### Computed mean nearest-neighbour distance and band gap across crystals of space group R-3m that contain selenium

The values below are mean nearest-neighbour distance and band gap of 14 crystals of space group R-3m that contain selenium, computed with PBE as implemented in Quantum ESPRESSO.

| crystal | mean nearest-neighbour distance (Å) | band gap (eV) |
|---|---|---|
| HgPbSe2 | 2.97 | 0.000 |
| NaBiSe2 | 3.00 | 1.084 |
| Hg4Te3Se | 3.01 | 0.000 |
| MnCuSe2 | 2.62 | 0.000 |
| CoPtSe2 | 2.36 | 0.000 |
| Sn2TeSe | 3.09 | 0.000 |
| HgSbSe2 | 2.95 | 0.000 |
| CaTi4Se8 | 2.59 | 0.000 |
| Pb5SeS4 | 3.01 | 0.473 |
| Cu2SeO | 2.28 | 0.000 |
| InAgSe2 | 2.83 | 0.000 |
| Cd7Te6Se | 3.02 | 0.000 |
| Sn5Se3S2 | 2.98 | 0.000 |
| Sn2Se3S | 2.70 | 0.334 |

In this table, band gap and mean nearest-neighbour distance show no clear relation. The largest mean nearest-neighbour distance in the table belongs to Sn2TeSe (3.09 Å), the smallest to Cu2SeO (2.28 Å).

Band gaps calculated with PBE are usually smaller than measured ones.